The following table summarizes the band gaps of 11 crystals that contain strontium, as calculated with FLEUR at the revPBE level. The atomic positions and cell parameters had been optimized with PBEsol before these calculations were performed. The values of the mean atomic mass follow from the formula of each crystal and are not computed quantities.

```
crystal    structure  mean atomic mass (u)  band gap (eV)
Sr2NbSnO6     P4/mmm                    48           0.00
SrSi2         P6/mmm                    48           0.00
SrMnBi2       P4/nmm                   140           0.00
SrCN2           R-3m                    32           0.00
SrMnPb2       P4/nmm                   139           0.00
SrHfN2          R-3m                    74           0.29
Sr2ZnTeO6      Fm-3m                    46           1.55
Sr2TiO4       I4/mmm                    41           2.07
BaSrI2F2        R-3m                    86           2.41
Sr2TiSnO6       I4/m                    44           3.13
SrIF          P4/nmm                    78           4.52
```

No consistent trend linking the band gap to the mean atomic mass can be identified from the values listed.